## Comparing effective hole mass, formation energy, mean nearest-neighbour distance and density across crystals of space group I-4m2

For this part of the report we calculated the effective hole mass, formation energy, mean nearest-neighbour distance and density of 15 crystals of space group I-4m2 using PBE in VASP 6.6.1, and the results are collected in the table.

| crystal | hole mass (mₑ) | formation energy (eV/atom) | mean nearest-neighbour distance (Å) | density (g/cm³) |
|---|---|---|---|---|
| ScSnSe2I | 0.320 | -0.900 | 2.78 | 4.4 |
| Cd5Te3Se2 | 0.126 | -0.511 | 2.78 | 5.5 |
| Ti3Pt3SiGe2 | 0.681 | -0.894 | 2.57 | 9.4 |
| Mg5TeSe2S2 | 0.682 | -1.223 | 2.56 | 2.9 |
| GaIn4P5 | 0.114 | -0.255 | 2.53 | 4.5 |
| Zn4BeSe5 | 0.267 | -0.704 | 2.42 | 5.0 |
| Ga5As2P3 | 0.147 | -0.382 | 2.41 | 4.5 |
| YNbO4 | 2.829 | -3.119 | 2.02 | 4.6 |
| AlGa4N5 | 0.415 | -0.646 | 1.95 | 5.4 |
| Si4SnC5 | 0.527 | 0.011 | 1.93 | 4.2 |
| Si6GeC7 | 0.488 | -0.173 | 1.90 | 3.6 |
| VGaO4 | 5.601 | -1.996 | 1.89 | 4.5 |
| HfGe2SnO8 | 2.625 | -2.055 | 1.83 | 6.6 |
| ZrSi2GeO8 | 2.102 | -2.441 | 1.71 | 4.6 |
| NbAlSi2O8 | 1.931 | -2.665 | 1.69 | 4.2 |

- When we compare the formation energy with the effective hole mass, we see that a higher formation energy usually comes with a smaller effective hole mass.
- One case that goes against this is Si4SnC5 compared with Cd5Te3Se2. With a formation energy of 0.011 eV/atom against -0.511 eV/atom, Si4SnC5 has the higher formation energy, but its effective hole mass of 0.527 mₑ is larger than the 0.126 mₑ of Cd5Te3Se2.
- Si4SnC5 comes out with the highest formation energy in the table, 0.011 eV/atom, while YNbO4 has the lowest, -3.119 eV/atom.